# Longitudinal speed of sound and Young's modulus for a set of crystals that contain aluminium

Using SevenNet 0.13.0 with SevenNet-0, we obtained the longitudinal speed of sound and Young's modulus of 12 crystals that contain aluminium, listed below. The mean atomic mass is not a calculated result but follows directly from the formula.

| crystal | mean atomic mass (u) | longitudinal speed of sound (km/s) | Young's modulus (GPa) |
|---|---|---|---|
| YAl4Ga2InO12 (R3) | 32.2 | 7.314 | 170.03 |
| YScAlInO6 (R3) | 37.2 | 6.696 | 157.36 |
| MgAl4CdO8 (F-43m) | 26.6 | 7.878 | 179.42 |
| LaScAl4 (Pmma) | 48.6 | 5.263 | 66.47 |
| Al3SbAs2 (P3m1) | 58.8 | 4.877 | 63.82 |
| Al3GaTe2Se2S2 (P1) | 62.8 | 3.191 | 32.47 |
| Al3InSn2O8 (Cm) | 40.1 | 4.679 | 78.16 |
| AlInBiSb (R3m) | 118.1 | 3.031 | 31.30 |
| AlInO3 (R3) | 38.0 | 6.588 | 191.07 |
| MgAlGa3CdO8 (R3m) | 35.8 | 6.698 | 156.16 |
| AlGaInAs3 (Cm) | 72.7 | 4.225 | 61.12 |
| YSc2Al2N5 (C2/m) | 30.3 | 8.732 | 268.23 |

Among these crystals, YSc2Al2N5 has the highest Young's modulus (268.23 GPa) and AlInBiSb the lowest (31.30 GPa). Crystals with a higher Young's modulus tend to have a lower mean atomic mass. Compare AlInO3 and YAl4Ga2InO12: the Young's modulus is higher for AlInO3 (191.07 GPa against 170.03 GPa), while the mean atomic mass of AlInO3 is higher (38.0 u against 32.2 u).